The table lists the mean nearest-neighbour distance, elastic constant C44, shear modulus and bulk modulus of 6 crystals of three elements, calculated with LDA in SIESTA.

```
crystal,structure,mean nearest-neighbour distance (Å),C44 (GPa),shear modulus (GPa),bulk modulus (GPa)
CaNbO3,cubic perovskite,2.1419,36.3,70.1,207
LiGa2Rh,Heusler,2.5764,89.9,40.7,129
RbAlO2,Fd-3m,2.1171,80.0,41.9,104
Bi2SeO2,I4/mmm,2.5056,29.6,42.2,98
MgCdSe2,I-42d,2.5603,23.4,15.5,58
Mg4AsBr5,P-62m,2.5912,13.4,8.4,36
```

Mean nearest-neighbour distance: maximum 2.5912 Å (Mg4AsBr5), minimum 2.1171 Å (RbAlO2). Mean nearest-neighbour distance and shear modulus mostly run opposite: a larger mean nearest-neighbour distance usually means a lower shear modulus. Counterexample: CaNbO3 and RbAlO2. Mean nearest-neighbour distance: 2.1419 Å and 2.1171 Å. Shear modulus: 70.1 GPa and 41.9 GPa. So CaNbO3 has the larger mean nearest-neighbour distance and yet the higher shear modulus. LiGa2Rh and Mg4AsBr5: mean nearest-neighbour distance 2.5764 Å and 2.5912 Å, shear modulus 40.7 GPa and 8.4 GPa. Almost equal in the one, clearly apart in the other.